### Memo on elastic constant C44, Poisson's ratio and density of crystals of space group P-3m1

Below are the elastic constant C44, Poisson's ratio and density for 10 crystals of space group P-3m1. All values come from PBEsol calculations that I ran in the unnamed code.

```
crystal,C44 (GPa),Poisson's ratio,density (g/cm³)
Ta2NbC3,269,0.2235,12.39
ZrWN2,240,0.2560,11.59
Hf2PC,66,0.3100,11.22
CoAuSn2,61,0.3235,10.80
ZnNiGe2,43,0.3217,7.23
Zr3C2N,192,0.2016,6.93
Ba3Zr2TiO9,107,0.2475,6.28
Zr2PC,62,0.3263,6.13
SiSn5,22,0.2840,5.34
Ce2ZrS6,33,0.3745,4.84
```

The density ranges from 4.84 g/cm³ for Ce2ZrS6 to 12.39 g/cm³ for Ta2NbC3. Sorting the table by density puts most crystals in a similar order by elastic constant C44, so a higher density usually means a higher elastic constant C44.

Not every crystal fits. Compared with Ba3Zr2TiO9, CoAuSn2 has a higher density (10.80 g/cm³ versus 6.28 g/cm³) but a lower elastic constant C44 (61 GPa versus 107 GPa). Hf2PC and Zr3C2N do not follow the tendency either. With 11.22 g/cm³ against 6.93 g/cm³, Hf2PC has the higher density, but its elastic constant C44 is lower, at 66 GPa compared with 192 GPa for Zr3C2N.